### Crystals of space group Cm: effective electron mass, band gap and formation energy

The table lists 11 crystals of space group Cm with their effective electron mass, band gap and formation energy. All values were calculated with PBEsol in VASP 6.6.1.

| crystal | electron mass (mₑ) | band gap (eV) | formation energy (eV/atom) |
|---|---|---|---|
| NaAsSe2 | 0.129 | 0.67 | -0.489 |
| NaLi7O4 | 0.644 | 4.27 | -1.758 |
| Sc4InBN6 | 0.636 | 1.18 | -1.216 |
| GaB4As5 | 0.291 | 0.43 | 0.014 |
| Zn3Cd5S8 | 0.135 | 1.26 | -0.678 |
| HfAl4Si2GeO14 | 0.491 | 3.86 | -2.874 |
| ScTaNbAlO8 | 1.152 | 3.36 | -3.078 |
| AlGaIn3P5 | 0.097 | 1.12 | -0.306 |
| MgSi2SnN4 | 0.546 | 0.82 | -0.812 |
| Mg2GeS2O2 | 0.286 | 1.04 | -1.568 |
| Al2GaIn2Sb5 | 0.026 | 0.34 | -0.089 |

In most cases, the crystal with the higher formation energy has the smaller effective electron mass. Some pairs break this pattern. GaB4As5 and NaAsSe2 go against this tendency. GaB4As5 has the higher formation energy of the two (0.014 eV/atom against -0.489 eV/atom). Yet its effective electron mass is larger (0.291 mₑ against 0.129 mₑ). Among the crystals, 4 contain oxygen. Their mean effective electron mass is 0.643 mₑ, against 0.266 mₑ for the rest. The largest effective electron mass in the table belongs to ScTaNbAlO8, at 1.152 mₑ. The smallest belongs to Al2GaIn2Sb5, at 0.026 mₑ.